This record gives calculated density of states near the Fermi level and Fermi velocity for 9 crystals that contain silicon. The calculations were run in VASP with PBEsol.

```json
[
  {"crystal": "TiSiC2 (R3m)", "DOS within 0.2 eV of the Fermi level (states/eV per atom)": 0.366, "mean Fermi velocity (×10⁵ m/s)": 1.85},
  {"crystal": "GaSi (wurtzite)", "DOS within 0.2 eV of the Fermi level (states/eV per atom)": 0.372, "mean Fermi velocity (×10⁵ m/s)": 9.32},
  {"crystal": "HfNbSiC (P4/mmm)", "DOS within 0.2 eV of the Fermi level (states/eV per atom)": 0.420, "mean Fermi velocity (×10⁵ m/s)": 5.06},
  {"crystal": "TiTaSiC (R3m)", "DOS within 0.2 eV of the Fermi level (states/eV per atom)": 0.570, "mean Fermi velocity (×10⁵ m/s)": 4.51},
  {"crystal": "TiWSi2 (R-3m)", "DOS within 0.2 eV of the Fermi level (states/eV per atom)": 0.573, "mean Fermi velocity (×10⁵ m/s)": 3.98},
  {"crystal": "CoSi2 (P4/mmm)", "DOS within 0.2 eV of the Fermi level (states/eV per atom)": 0.578, "mean Fermi velocity (×10⁵ m/s)": 3.01},
  {"crystal": "CoPtSi2 (P4/mmm)", "DOS within 0.2 eV of the Fermi level (states/eV per atom)": 0.607, "mean Fermi velocity (×10⁵ m/s)": 5.12},
  {"crystal": "TiMoSi (half-Heusler)", "DOS within 0.2 eV of the Fermi level (states/eV per atom)": 0.837, "mean Fermi velocity (×10⁵ m/s)": 2.28},
  {"crystal": "FeNi2Si (Heusler)", "DOS within 0.2 eV of the Fermi level (states/eV per atom)": 0.848, "mean Fermi velocity (×10⁵ m/s)": 3.35}
]
```

Across these crystals, the Fermi velocity gave no useful indication of the density of states near the Fermi level. The upper end of the density of states near the Fermi level range was 0.848 states/eV per atom, for FeNi2Si. The lower end was 0.366 states/eV per atom, for TiSiC2. Of the entries, 3 contain carbon. Their mean density of states near the Fermi level was 0.452 states/eV per atom, against 0.636 states/eV per atom for the others.